**Density, mean nearest-neighbour distance and band gap in a set of crystals of space group R-3m that contain bismuth**

Calculations with PBE, performed in Quantum ESPRESSO 7.5, provide the density, mean nearest-neighbour distance and band gap of the 16 crystals of space group R-3m that contain bismuth tabulated below. The mean atomic mass in the table is not a calculated result but follows directly from the chemical formula. As is usual for PBE, the calculated band gaps are expected to be smaller than measured ones. Volumes obtained with PBE tend to be slightly larger than measured values, which makes the densities slightly too low.

```json
[
  {"crystal": "NaBiF4", "density (g/cm³)": 5.4, "mean nearest-neighbour distance (Å)": 2.37, "mean atomic mass (u)": 51.3, "band gap (eV)": 4.473},
  {"crystal": "Sn4BiSb3O14", "density (g/cm³)": 7.0, "mean nearest-neighbour distance (Å)": 2.15, "mean atomic mass (u)": 57.9, "band gap (eV)": 2.067},
  {"crystal": "NaBiS2", "density (g/cm³)": 5.0, "mean nearest-neighbour distance (Å)": 2.88, "mean atomic mass (u)": 74.0, "band gap (eV)": 1.447},
  {"crystal": "RbBiS2", "density (g/cm³)": 5.0, "mean nearest-neighbour distance (Å)": 3.00, "mean atomic mass (u)": 89.6, "band gap (eV)": 1.348},
  {"crystal": "LiBiO2", "density (g/cm³)": 7.5, "mean nearest-neighbour distance (Å)": 2.39, "mean atomic mass (u)": 62.0, "band gap (eV)": 1.197},
  {"crystal": "NaBiSe2", "density (g/cm³)": 5.9, "mean nearest-neighbour distance (Å)": 3.00, "mean atomic mass (u)": 97.5, "band gap (eV)": 1.084},
  {"crystal": "RbBiSe2", "density (g/cm³)": 5.7, "mean nearest-neighbour distance (Å)": 3.12, "mean atomic mass (u)": 113.1, "band gap (eV)": 1.067},
  {"crystal": "CsBiO2", "density (g/cm³)": 7.5, "mean nearest-neighbour distance (Å)": 2.63, "mean atomic mass (u)": 93.5, "band gap (eV)": 0.803},
  {"crystal": "CuBiF4", "density (g/cm³)": 6.5, "mean nearest-neighbour distance (Å)": 2.35, "mean atomic mass (u)": 58.1, "band gap (eV)": 0.778},
  {"crystal": "Bi", "density (g/cm³)": 9.4, "mean nearest-neighbour distance (Å)": 3.11, "mean atomic mass (u)": 209.0, "band gap (eV)": 0.000},
  {"crystal": "GaBi", "density (g/cm³)": 8.6, "mean nearest-neighbour distance (Å)": 3.26, "mean atomic mass (u)": 139.4, "band gap (eV)": 0.000},
  {"crystal": "PdBi", "density (g/cm³)": 11.6, "mean nearest-neighbour distance (Å)": 2.91, "mean atomic mass (u)": 157.7, "band gap (eV)": 0.000},
  {"crystal": "Bi4Te3", "density (g/cm³)": 8.1, "mean nearest-neighbour distance (Å)": 3.13, "mean atomic mass (u)": 174.1, "band gap (eV)": 0.000},
  {"crystal": "GaBiN2", "density (g/cm³)": 9.5, "mean nearest-neighbour distance (Å)": 2.30, "mean atomic mass (u)": 76.7, "band gap (eV)": 0.000},
  {"crystal": "InBiN2", "density (g/cm³)": 9.6, "mean nearest-neighbour distance (Å)": 2.44, "mean atomic mass (u)": 88.0, "band gap (eV)": 0.000},
  {"crystal": "CaZrBi2", "density (g/cm³)": 7.6, "mean nearest-neighbour distance (Å)": 3.07, "mean atomic mass (u)": 137.3, "band gap (eV)": 0.000}
]
```

Crystals with a higher density tend to have a smaller band gap, although the relation is not strict. The trend does not hold for all pairs. The density of Sn4BiSb3O14 is higher than that of RbBiSe2 (7.0 g/cm³ against 5.7 g/cm³), but its band gap is larger (2.067 eV against 1.067 eV). Taken as a group, the 3 crystals that contain sodium have a mean band gap of 2.335 eV, against 0.558 eV for the rest of the table.